## Calculated lattice parameter a and band gap of crystals of space group P3m1 that contain nitrogen

The calculations used PW91 as implemented in GPAW 26.7.0. They were carried out for 10 crystals of space group P3m1 that contain nitrogen. The table gives the resulting lattice parameter a and band gap. The column of mean atomic mass was not calculated. It is derived from each formula.

\begin{tabular}{lrrr}
\hline
crystal & mean atomic mass (u) & a (Å) & band gap (eV) \\
\hline
AlGa2N3 & 34.7 & 3.2037 & 2.1 \\
YAl3Ga2N6 & 32.8 & 3.2625 & 2.1 \\
ScAlInN3 & 38.1 & 3.1452 & 1.7 \\
Sc2AlInN4 & 36.0 & 3.4602 & 1.7 \\
ScAlGaN3 & 30.6 & 3.0496 & 1.4 \\
Y2AlInN4 & 47.0 & 3.6186 & 1.1 \\
YScAlN3 & 33.8 & 3.2033 & 0.4 \\
GaInN2 & 53.1 & 3.4044 & 0.2 \\
HfTaCN & 96.4 & 3.1244 & 0.0 \\
ZrHfCN & 73.9 & 3.2158 & 0.0 \\
\hline
\end{tabular}

Where the band gap is larger, the mean atomic mass is mostly lower. Compare AlGa2N3 with ScAlGaN3. AlGa2N3 has the larger band gap of the two, 2.1 eV against 1.4 eV. Its mean atomic mass is still higher, 34.7 u against 30.6 u. This pair is an exception. The 7 crystals that contain aluminium have a mean band gap of 1.5 eV. The others have a mean of 0.1 eV.

Calculations of this kind leave open whether each crystal can be made. Some of the crystals exist only on paper.